For 8 films with (100) faces I calculated the ionisation energy, surface energy and mean nearest-neighbour distance with PBEsol, using the unnamed code. The results are in the table.

| crystal | crystal structure | film | ionisation energy (eV) | surface energy (J/m²) | mean nearest-neighbour distance (Å) |
|---|---|---|---|---|---|
| MgGa2SiN4(100) | I-42m | 11.4 Å | 5.963 | 3.301 | 1.8246 |
| SrYCoO4(100) | I4mm | 3.7 Å | 3.187 | 0.976 | 2.0017 |
| SrBiClO2(100) | Cmcm | 5.7 Å | 6.112 | 0.789 | 2.3592 |
| Ga3In2As5(100) | I-4m2 | 6.2 Å | 4.837 | 0.657 | 2.4994 |
| MgZn2Te3(100) | Imm2 | 6.5 Å | 5.352 | 0.353 | 2.6153 |
| Zn2CdTe3(100) | I-4m2 | 11.0 Å | 5.143 | 0.302 | 2.6333 |
| AgSbS(100) | Pnma | 18.5 Å | 4.613 | 0.273 | 2.4507 |
| Rb2SiI5Br(100) | I4mm | 7.9 Å | 5.694 | 0.079 | 2.8138 |

The surface energy ranged from 0.079 J/m² for Rb2SiI5Br(100) up to 3.301 J/m² for MgGa2SiN4(100). The surface energy and the mean nearest-neighbour distance tended to move in opposite directions: where the surface energy was higher, the mean nearest-neighbour distance was mostly smaller. MgZn2Te3(100) and AgSbS(100) did not fit this. The surface energy of MgZn2Te3(100) was higher (0.353 J/m² against 0.273 J/m²), but its mean nearest-neighbour distance was larger, 2.6153 Å against 2.4507 Å.